Here we compare band gaps for 6 crystals of space group P4mm. The values come from calculations with vdW-DF, run in SIESTA. Each crystal structure was first relaxed with PBE+D3(BJ), then used in these calculations. One column is different. The mean atomic mass comes from the formula, not from the calculations.

```
crystal  band gap (eV)  mean atomic mass (u)
MgZrO3             2.5                 32.71
MgGeO3             1.4                 28.99
MgSnO3             1.4                 38.20
CuSnO2             0.0                 53.56
Fe4TeS3            0.0                 55.89
MgTiO3             2.9                 24.03
```

In most cases, the mean atomic mass is lower when the band gap is larger. This is a tendency, not a law. Not every crystal fits. MgZrO3 has a larger band gap than MgGeO3 (2.5 eV against 1.4 eV), but a higher mean atomic mass (32.71 u against 28.99 u).